This table collects calculated minimum optical phonon frequency, mean nearest-neighbour distance and maximum zone-centre phonon frequency without LO shift for 16 crystals that contain magnesium. The method throughout is MACE-MPA-0+D3(BJ), and the program is MACE 0.3.16. Unlike the other columns, the mean atomic mass was not calculated but simply taken from the formula.

\begin{tabular}{lrrrrr}
\hline
crystal & structure & min. optical phonon at Γ (cm⁻¹) & mean nearest-neighbour distance (Å) & max. phonon at Γ, no LO shift (cm⁻¹) & mean atomic mass (u) \\
\hline
MgO & P6\_3mc & 113 & 1.97 & 630 & 20.15 \\
Mg2TaAlO6 & P4/mmm & -185 & 1.99 & 819 & 35.25 \\
MgSnN2 & P3m1 & 115 & 2.05 & 643 & 42.76 \\
CaMgPBr & R3m & 81 & 2.71 & 322 & 43.82 \\
MgSnS2 & I4mm & 54 & 2.53 & 320 & 51.78 \\
MgCdSn2O4 & Pm & 69 & 2.09 & 564 & 54.77 \\
MgSn3O4 & Pmm2 & 69 & 2.11 & 591 & 55.55 \\
CaMgPI & R3m & 76 & 2.78 & 290 & 55.56 \\
MgZnSe2 & P6\_3mc & 33 & 2.49 & 328 & 61.91 \\
Lu2MgO4 & I4/mmm & -124 & 1.98 & 921 & 62.61 \\
MgPbO2 & Amm2 & 62 & 2.17 & 495 & 65.88 \\
MgPbO2 & P4mm & 174 & 2.09 & 556 & 65.88 \\
MgZnBr4 & P2/m & 65 & 2.64 & 280 & 68.22 \\
MgCd3Se2S2 & Cmm2 & 37 & 2.52 & 318 & 72.95 \\
MgTe & wurtzite & 32 & 2.78 & 255 & 75.95 \\
MgTe & P6\_3mc & 27 & 2.77 & 265 & 75.95 \\
\hline
\end{tabular}

The mean nearest-neighbour distance hardly differs between MgO and Lu2MgO4, at 1.97 Å and 1.98 Å. Their maximum zone-centre phonon frequencies without LO shift, 630 cm⁻¹ and 921 cm⁻¹, differ clearly. Broadly, the maximum zone-centre phonon frequency without LO shift moves against the mean nearest-neighbour distance: a larger mean nearest-neighbour distance mostly goes with a lower maximum zone-centre phonon frequency without LO shift. Mg2TaAlO6 and MgO show an exception. The mean nearest-neighbour distance is larger for Mg2TaAlO6 (1.99 Å, against 1.97 Å for MgO), yet the maximum zone-centre phonon frequency without LO shift of Mg2TaAlO6 is higher: 819 cm⁻¹ against 630 cm⁻¹.

Where the table below lists a negative phonon frequency, read it as an imaginary frequency. The structure in that row is therefore not stable in this form.